Films that contain selenium and their electron affinity, minimum direct gap and ionisation energy

The table lists the electron affinity, minimum direct gap and ionisation energy of 8 films that contain selenium. All values were calculated with HISS+SOC in the unnamed plane-wave code. The atomic positions and cells had already been relaxed with HSE06.

```
crystal,crystal structure,film,electron affinity (eV),minimum direct gap (eV),ionisation energy (eV)
Bi2SeO6(110),Ccce,8.0 Å,3.8,4.22,8.06
Mg2ZnSe2S(100),Cmc2_1,6.2 Å,2.8,3.91,6.72
Zn4CdTeSe4(11-20),R3m,4.1 Å,3.0,3.51,6.56
Ag2SnSeS2(100),Cmc2_1,18.3 Å,4.2,1.96,6.21
SrAgBiSe3(010),P2_1/m,10.4 Å,4.1,1.90,6.02
GaCdSbSe(11-20),R3m,6.5 Å,4.0,1.79,5.65
Ag2SnTe2Se(010),Cmc2_1,20.1 Å,4.5,0.95,5.41
ScInSe2(11-20),R3m,9.6 Å,3.6,1.51,5.15
```

Crystals with a higher ionisation energy mostly have a larger minimum direct gap as well. This is a tendency, not a strict rule. Ag2SnTe2Se(010) and ScInSe2(11-20) do not fit the tendency. Ag2SnTe2Se(010) has a higher ionisation energy (5.41 eV, against 5.15 eV for ScInSe2(11-20)). Its minimum direct gap is smaller all the same (0.95 eV, against 1.51 eV). Bi2SeO6(110) has the largest minimum direct gap here, 4.22 eV. Ag2SnTe2Se(010) has the smallest, 0.95 eV.